Crystals that contain barium, calculated formation energy and Poisson's ratio

Logged here are 10 crystals that contain barium with their formation energy and Poisson's ratio, computed at the MACE-MPA-0 level using MACE.

| crystal | formation energy (eV/atom) | Poisson's ratio |
|---|---|---|
| BaTi2SnO6 (Pmm2) | -2.86 | 0.215 |
| Ba3HfSn2O9 (Cmmm) | -2.73 | 0.243 |
| Ba2SiGeO6 (P2_1) | -2.78 | 0.281 |
| BaSrAs4O12 (P2/m) | -1.92 | 0.285 |
| Ba3Ru2SnO9 (P-3m1) | -1.99 | 0.297 |
| Ba2SnO4 (Pbam) | -2.35 | 0.304 |
| BaSr2Ca15 (C2/m) | 0.01 | 0.305 |
| Ba3SrCu4O8 (Cm) | -1.78 | 0.307 |
| BaLiCuO2 (Imma) | -1.72 | 0.346 |
| BaSr3I4O2 (Cm) | -2.32 | 0.356 |

The highest formation energy in the table belongs to BaSr2Ca15 (0.01 eV/atom), and the lowest to BaTi2SnO6 (-2.86 eV/atom). Poisson's ratio and formation energy broadly go together here: a higher Poisson's ratio usually comes with a higher formation energy. BaSr3I4O2 goes against this: its Poisson's ratio is higher than that of BaSr2Ca15 (0.356 against 0.305), yet its formation energy is lower (-2.32 eV/atom against 0.01 eV/atom). A caution: some of these crystals exist only on paper, and calculations like these cannot show whether they can be made.